**Table of longitudinal speed of sound and bulk modulus for crystals that contain yttrium**

We calculate the longitudinal speed of sound and bulk modulus of 12 crystals that contain yttrium. We use SevenNet-0 and run the calculations in SevenNet 0.13.0. The table below shows the results. We list the mean atomic mass for comparison. It comes from the formula, not from the calculations.

```
crystal	longitudinal speed of sound (km/s)	bulk modulus (GPa)	mean atomic mass (u)
Na3Y3Se5S (Cm)	3.94	37.03	63.6
Y3Ga2Ir2Sb2 (C2/m)	3.54	82.23	114.9
LaY (P3m1)	2.58	30.00	113.9
YNbO4 (Cmmm)	6.85	155.93	41.0
Y3AlO6 (R3)	6.77	140.80	39.0
Y2TaP3O (Immm)	5.33	107.20	66.8
YSc2InN4 (C2/m)	7.06	169.11	43.7
Y3Sc2GaN6 (Cm)	7.09	164.20	42.5
YPtBi (P4_2/mmc)	3.41	92.43	164.3
YSc2N3 (Immm)	8.38	199.30	36.8
YAl4N5 (R-3m)	8.58	226.32	26.7
Y2HfGeO7 (Cm)	5.46	107.26	49.2
```

The longitudinal speed of sound and the bulk modulus tend to rise together. A higher longitudinal speed of sound usually goes with a higher bulk modulus. An exception is Na3Y3Se5S against YPtBi: Na3Y3Se5S has the higher longitudinal speed of sound of the two (3.94 km/s against 3.41 km/s), yet its bulk modulus of 37.03 GPa is lower than that of YPtBi (92.43 GPa).

The 4 crystals that contain nitrogen have a mean longitudinal speed of sound of 7.78 km/s. The others have a mean of 4.74 km/s. YAl4N5 has the highest longitudinal speed of sound in the table, at 8.58 km/s. LaY has the lowest, at 2.58 km/s.